Crystals that contain titanium, density and volume per atom

For 18 crystals that contain titanium, density and volume per atom were calculated with PBE in VASP, and the table gives the results. The mean atomic masses are fixed by the formulas and were not calculated.

| crystal | structure | mean atomic mass (u) | density (g/cm³) | volume per atom (Å³) |
|---|---|---|---|---|
| Ti2InC6 | Fm-3m | 31 | 5.4 | 9.6 |
| ZrTi3N4 | Pm-3m | 36 | 5.8 | 10.3 |
| Ti2C | Cmcm | 36 | 5.3 | 11.3 |
| Ti2AlN3 | P6/mmm | 27 | 4.0 | 11.4 |
| TiBrF3 | P4/mmm | 37 | 4.5 | 13.6 |
| TiO3 | C2/m | 24 | 2.8 | 14.0 |
| Ti3H | Cu3Au type | 36 | 4.2 | 14.3 |
| TiTaSi4 | Amm2 | 57 | 6.4 | 14.7 |
| Ti5Si | R32 | 45 | 4.5 | 16.3 |
| Ti5MoSi | P-6m2 | 52 | 5.2 | 16.5 |
| Ti2SeS | P4/mmm | 52 | 4.9 | 17.7 |
| TiCuCl2 | P-3m1 | 46 | 3.8 | 20.0 |
| TiSn2 | I4/mmm | 95 | 7.3 | 21.5 |
| Hf2Ti2Ge3 | P4/mmm | 96 | 7.1 | 22.3 |
| Ti2Br3 | P-3m1 | 67 | 4.8 | 23.1 |
| TiPdSe2 | Pmmm | 78 | 5.6 | 23.3 |
| Na3Ti | P6_3/mmc | 29 | 1.7 | 28.6 |
| TiSnTe3 | P4/mmm | 110 | 4.5 | 40.4 |

Broadly, volume per atom rises with mean atomic mass. TiTaSi4 and Na3Ti go against this tendency. The mean atomic mass of TiTaSi4 is 57 u and that of Na3Ti is 29 u, but the volume per atom of TiTaSi4, 14.7 Å³, is smaller than that of Na3Ti, 28.6 Å³. Of all entries, TiSnTe3 has the largest volume per atom (40.4 Å³) and Ti2InC6 the smallest (9.6 Å³).